PBE calculations in VASP gave the maximum gap near the Fermi level, distance to the site's neighbours and change in volume per atom listed here for 12 point defects in crystals that contain barium.

```
crystal        crystal structure                                             defect  max. gap near the Fermi level (eV)  mean distance to neighbours (Å)  change in volume (%)
Ba3Zn3P2TeO14               P321                         As-doped, cell of 46 atoms                               2.724                             1.72                  1.26
BaLaGaO4              P2_12_12_1                         Al-doped, cell of 28 atoms                               4.019                             1.79                 -0.77
BaTiO3                      Amm2                                           16.7% Ni                               1.396                             1.92                 -1.55
BaSrTi2O6                     Cm                                            16.7% N                               0.967                             2.06                  1.24
Ba2TiSnO6                  Fm-3m                         Ga-doped, cell of 40 atoms                               2.701                             2.08                 -0.93
Ba2ZrTiO6                   P4mm                                            8.33% N                               1.225                             2.11                  1.25
BaSi6N8                     Imm2                          S-doped, cell of 30 atoms                               2.884                             2.12                  2.63
BaSi2                       Pnma                          P-doped, cell of 24 atoms                               0.777                             2.34                 -0.68
BaZrO3                    P4/mmm  8.33% Cl, +1.5% biaxial strain in the (001) plane                               2.756                             2.36                  1.24
BaAlSiH                     P3m1    25% P, +0.5% biaxial strain in the (0001) plane                               0.513                             2.55                 -0.57
BaO                    rock salt                         Sr-doped, cell of 32 atoms                               2.130                             2.69                 -1.16
Ba2ZrHfO6                  Fm-3m                         Sr-doped, cell of 40 atoms                               3.325                             2.95                 -0.54
```

The change in volume per atom ranges from -1.55 % for BaTiO3 with 16.7% Ni to 2.63 % for S-doped BaSi6N8. Here change in volume per atom and maximum gap near the Fermi level vary without a clear connection.